The table lists 6 crystals of two elements together with their minimum direct gaps, as calculated with MS2 in VASP 6.6.1. The crystal structures were relaxed beforehand with PBE. The mean atomic mass is not a calculated result. It follows directly from the formula.

```
crystal           minimum direct gap (eV)  mean atomic mass (u)
SiO2 (P4_32_12)                      5.89                  20.0
Si3N4 (P6_3/m)                       4.93                  20.0
FeAs2 (Pnnm)                         0.84                  68.6
NaCl (rock salt)                     5.70                  29.2
GeF2 (Pnma)                          4.15                  36.9
HfO2 (rutile)                        4.01                  70.2
```

Where the mean atomic mass is higher, the minimum direct gap is usually smaller. NaCl and Si3N4 go against this. The mean atomic mass of NaCl is higher (29.2 u versus 20.0 u), but its minimum direct gap, 5.70 eV, is larger than the 4.93 eV of Si3N4. The minimum direct gap is largest for SiO2 and smallest for FeAs2, with values of 5.89 eV and 0.84 eV.